# Computed values for crystals of two elements: Fermi velocities

The following table gives calculated values for 9 crystals of two elements: the Fermi velocities, obtained with LDA in SIESTA 5.4.2. The structures used here come from an earlier relaxation with PBE+D3(BJ). The mean atomic mass is simply worked out from the formula, not obtained from the calculations.

\begin{tabular}{lrrr}
\hline
crystal & structure & mean Fermi velocity (×10⁵ m/s) & mean atomic mass (u) \\
\hline
In2Cu & I4/mmm & 12.6 & 97.7 \\
NiSe & P4/nmm & 3.2 & 68.8 \\
BiTe & zinc blende & 6.3 & 168.3 \\
CuSn2 & I4/mmm & 10.3 & 100.3 \\
WP2 & I4/mmm & 6.8 & 81.9 \\
IrTe2 & CdI2 type & 5.8 & 149.1 \\
WAs2 & I4/mmm & 5.8 & 111.2 \\
CuBi2 & I4/mmm & 9.1 & 160.5 \\
WGe2 & I4/mmm & 4.8 & 109.7 \\
\hline
\end{tabular}

The highest Fermi velocity belongs to In2Cu, at 12.6 ×10⁵ m/s. The lowest Fermi velocity belongs to NiSe, at 3.2 ×10⁵ m/s. The mean atomic mass does not rise or fall with the Fermi velocity in any consistent manner here. A mean Fermi velocity of 10.7 ×10⁵ m/s is found for the 3 crystals that contain copper, against 5.5 ×10⁵ m/s for the remaining ones.